We calculated the formation energy, effective electron mass, minimum direct gap and lattice parameter a of 9 crystals of space group F-43m that contain oxygen with r2SCAN, using GPAW. The results are listed below.

```
crystal     formation energy (eV/atom)  electron mass (mₑ)  minimum direct gap (eV)   a (Å)
BaSrZrSnO6                      -3.038                 0.5                     5.11  8.2622
ZrSiO4                          -3.176                 0.7                     5.47  8.2398
SrCaZrHfO6                      -3.513                 0.5                     4.08  8.2265
SnSiO4                          -2.114                 0.5                     3.87  8.1128
BaSrHfTiO6                      -3.504                 0.7                     2.92  8.1101
BaSrMgTeO6                      -2.553                 0.4                     3.25  8.0328
BaSrHfGeO6                      -3.036                 0.4                     4.91  7.9958
BaCaMgTeO6                      -2.497                 0.4                     3.40  7.9725
BaMgCdTeO6                      -1.982                 0.3                     0.86  7.9547
```

BaSrZrSnO6 has the largest lattice parameter a in the table, 8.2622 Å, and BaMgCdTeO6 has the smallest lattice parameter a, 7.9547 Å. The lattice parameter a and the effective electron mass tend to rise together: a larger lattice parameter a usually comes with a larger effective electron mass.

BaSrZrSnO6 and BaSrHfTiO6 run counter to this tendency. The lattice parameter a of BaSrZrSnO6 (8.2622 Å) exceeds that of BaSrHfTiO6 (8.1101 Å), whereas the effective electron mass of BaSrZrSnO6 (0.5 mₑ) is smaller than that of BaSrHfTiO6 (0.7 mₑ). Similar lattice parameters a do not guarantee similar effective electron masses: SnSiO4 has 8.1128 Å and 0.5 mₑ, BaSrHfTiO6 has 8.1101 Å and 0.7 mₑ.